**Calculated volume per atom and minimum direct gap for crystals of two elements**

Below you'll find volume per atom and minimum direct gap for 14 crystals of two elements. These are calculated values. I used SIESTA with vdW-DF-C09.

| crystal | structure | volume per atom (Å³) | minimum direct gap (eV) |
|---|---|---|---|
| MgO | rock salt | 9.5 | 4.500 |
| AuBr | P4_2/ncm | 26.4 | 1.392 |
| CaH2 | Pnma | 11.5 | 3.748 |
| Rb2Se3 | Cmc2_1 | 32.1 | 0.704 |
| Li2O | Pn-3m | 12.4 | 3.034 |
| SrH2 | Pnma | 14.4 | 3.845 |
| La2O3 | P-3m1 | 16.0 | 3.902 |
| GaCl | R-3m | 24.5 | 2.059 |
| RbF | rock salt | 21.8 | 5.873 |
| BaH2 | Pnma | 17.9 | 3.338 |
| Si3N4 | P31c | 10.7 | 4.547 |
| MgSe | NiAs type | 20.7 | 2.446 |
| BeTe | wurtzite | 22.4 | 3.442 |
| BaSe | rock salt | 35.4 | 2.432 |

For minimum direct gap, RbF is at the top with 5.873 eV. Rb2Se3 is at the bottom with 0.704 eV. If you sort by minimum direct gap, the volume per atom mostly drops as you go. A larger minimum direct gap tends to mean a smaller volume per atom. RbF and CaH2 go against this. RbF has the larger minimum direct gap of the two (5.873 eV against 3.748 eV), but its volume per atom is larger: 21.8 Å³ against 11.5 Å³. The minimum direct gap shows no steady trend in the series CaH2 3.748 eV, SrH2 3.845 eV, BaH2 3.338 eV, where only one element changes down a group. MgSe and BaSe are close in minimum direct gap (2.446 eV, 2.432 eV) but not in volume per atom (20.7 Å³, 35.4 Å³).